Runs in VASP with rSCAN gave the band gap and effective electron mass of the 11 crystals that contain sulfur listed in the table. The calculations started from structures already relaxed with PBE. Mean atomic mass was not a result of the runs. It was worked out from each formula. The calculations left open whether each of these crystals can be made. Some were only ever described on paper.

| crystal | structure | band gap (eV) | electron mass (mₑ) | mean atomic mass (u) |
|---|---|---|---|---|
| NaS2N | Imm2 | 0.6 | 1.6 | 25.28 |
| ZrTiS4 | P-4m2 | 0.5 | 0.2 | 44.56 |
| Nb2S5 | Pbam | 0.4 | 0.4 | 49.44 |
| PbSO4 | Pmn2_1 | 4.5 | 0.8 | 50.54 |
| MgCdSeS | P3m1 | 1.8 | 0.2 | 61.94 |
| Cd7SeS6 | R3m | 1.1 | 0.1 | 75.59 |
| MgPbSeS | R3m | 1.1 | 0.3 | 85.63 |
| Hf2Pt2SeS7 | Cm | 0.8 | 0.4 | 87.54 |
| Gd2Se2S | P-6m2 | 0.8 | 0.7 | 100.90 |
| BaPbSeS | R3m | 2.0 | 0.3 | 113.89 |
| HgPb2S3 | P-3m1 | 0.3 | 0.2 | 118.53 |

No clear tendency linked the band gap to the mean atomic mass among these crystals. The 4 crystals that contain lead had a mean band gap of 2.0 eV. The others had a mean of 0.9 eV. The band gap ranged from 0.3 eV for HgPb2S3 up to 4.5 eV for PbSO4.